We calculated the bulk modulus, shear modulus and mean nearest-neighbour distance of 9 crystals that contain aluminium with PET-OMAD-S. The calculations were run in UPET 0.3.1. The results are in the table. Unlike the other columns, the mean atomic mass is not calculated. It is taken from the formula. These calculations do not show whether all of these crystals can be made. Some of them exist only on paper.

```
crystal	bulk modulus (GPa)	shear modulus (GPa)	mean atomic mass (u)	mean nearest-neighbour distance (Å)
Sr2AlCdHg4 (R-3m)	42.82	6.8	139.6	3.1277
Al2GaIn3Sb6 (C2)	44.78	23.5	99.9	2.7075
Al4In4Sb7As (Fmm2)	47.30	23.4	93.4	2.6560
ScAlCuAgS4 (I-4)	76.04	17.3	46.4	2.3172
Mg2Al3InS8 (R-3m)	77.32	30.0	35.8	2.4369
ScAlGaBP4 (P1)	78.42	28.1	34.5	2.1871
TiAl4Cu (I4/mmm)	80.96	37.3	36.6	2.6169
Al2O3 (Cmc2_1)	98.50	46.4	20.4	1.7323
AlInO3 (R3c)	173.80	95.0	38.0	1.9337
```

In the table, the bulk modulus ranges from 42.82 GPa for Sr2AlCdHg4 to 173.80 GPa for AlInO3. So AlInO3 has the highest bulk modulus and Sr2AlCdHg4 the lowest bulk modulus. The bulk modulus and the shear modulus tend to rise together. A crystal with a higher bulk modulus usually has a higher shear modulus too. ScAlCuAgS4 and Al2GaIn3Sb6 go against this trend. The bulk modulus of ScAlCuAgS4 is higher (76.04 GPa against 44.78 GPa). But its shear modulus is lower (17.3 GPa against 23.5 GPa).